We calculated the mean nearest-neighbour distances of 19 crystals that contain boron with r2SCAN+D3(BJ), using VASP, and collect the values below. The mean atomic mass is not a result of the calculations. It follows directly from the formula.

```
crystal             mean nearest-neighbour distance (Å)  mean atomic mass (u)
InBBiAs (R3m)                                     2.325                   102
Al2BP3 (P3m1)                                     2.165                    26
GaB5As6 (Pmm2)                                    2.097                    48
ScB7P8 (Pmm2)                                     1.880                    23
AlB3P2N2 (P3m1)                                   1.841                    19
AlBPN (I2_12_12_1)                                1.804                    21
B2AsN (Cm)                                        1.641                    28
InBN2 (R3)                                        1.629                    38
GaB5PN5 (P3m1)                                    1.623                    19
ScB5N6 (P-6m2)                                    1.584                    15
BN (zinc blende)                                  1.561                    12
B2PN (Cmm2)                                       1.557                    17
GaB5AsN5 (P1)                                     1.533                    22
InB5N6 (P-62m)                                    1.514                    21
InB7N8 (Imm2)                                     1.498                    19
AlB3N4 (Imm2)                                     1.495                    14
GaB7N8 (Imm2)                                     1.477                    16
AlB7N8 (Imm2)                                     1.472                    13
AlB7N8 (Fmm2)                                     1.471                    13
```

The mean nearest-neighbour distance spans from 1.471 Å for AlB7N8 (Fmm2) to 2.325 Å for InBBiAs. As the mean nearest-neighbour distance grows, the mean atomic mass tends to grow with it, though not in every case.

Compare BN and GaB7N8: the mean nearest-neighbour distance is 1.561 Å for BN and 1.477 Å for GaB7N8, while the mean atomic mass is 12 u and 16 u. Against the tendency, the mean atomic mass of BN is lower. The comparison of AlB3P2N2 with GaB5AsN5 gives one more exception. With 1.841 Å, the mean nearest-neighbour distance of AlB3P2N2 is larger than the 1.533 Å of GaB5AsN5, but the mean atomic mass of AlB3P2N2 is lower, 19 u against 22 u. Along AlB7N8 (Imm2) 1.472 Å, GaB7N8 1.477 Å, InB7N8 1.498 Å, where a single element moves down its group, the mean nearest-neighbour distance rises steadily.